Table of mean nearest-neighbour distance and surface energy: films with (010) faces that contain carbon

For 15 films with (010) faces that contain carbon, VASP 6.6.1 calculations at the PBEsol level give the mean nearest-neighbour distance and surface energy shown below.

```
crystal        crystal structure    film  mean nearest-neighbour distance (Å)  surface energy (J/m²)
Ta3CN2(010)                 Amm2   4.6 Å                               2.0154                   3.56
Hf3Ti2C5(010)               Immm   9.0 Å                               2.1872                   1.88
Ta2WCN2(010)                Amm2   5.8 Å                               2.1033                   3.64
Si2CSO(010)                   Cc   9.3 Å                               1.7666                   1.13
Mg3NiC4(010)                Immm   4.3 Å                               1.6987                   0.91
Ti2CN(010)                  Pmmn   6.4 Å                               2.0717                   1.65
Ta3Nb2C5(010)               Immm   6.7 Å                               2.1500                   1.75
Ti3CN2(010)                 Cmmm  19.1 Å                               2.0812                   1.70
KSeCN(010)                  Pbcm  13.4 Å                               1.7605                   0.18
IrCS4(010)                P2_1/c   5.7 Å                               1.8564                   0.59
Zr2NbCN2(010)               Imm2   9.0 Å                               2.1732                   1.60
Hf4CN(010)                  Cmmm   3.8 Å                               2.1979                   2.34
Zr4CN3(010)                 C2/m   6.5 Å                               2.1553                   3.08
KCSN(010)                   Pbcm  13.1 Å                               1.7131                   0.18
Si3GeC2(010)                  Cc  15.1 Å                               1.9577                   1.50
```

A higher surface energy tends to go with a larger mean nearest-neighbour distance. Compare Ta3CN2(010) with Zr2NbCN2(010). With 3.56 J/m², Ta3CN2(010) has the higher surface energy (against 1.60 J/m²), yet its mean nearest-neighbour distance of 2.0154 Å is smaller than the 2.1732 Å of Zr2NbCN2(010). The tendency also fails for Ta2WCN2(010) and Hf3Ti2C5(010). Although the surface energy of Ta2WCN2(010) is higher (3.64 J/m² against 1.88 J/m²), its mean nearest-neighbour distance is smaller (2.1033 Å against 2.1872 Å). The 3 crystals that contain tantalum have a mean surface energy of 2.98 J/m². The others average 1.40 J/m².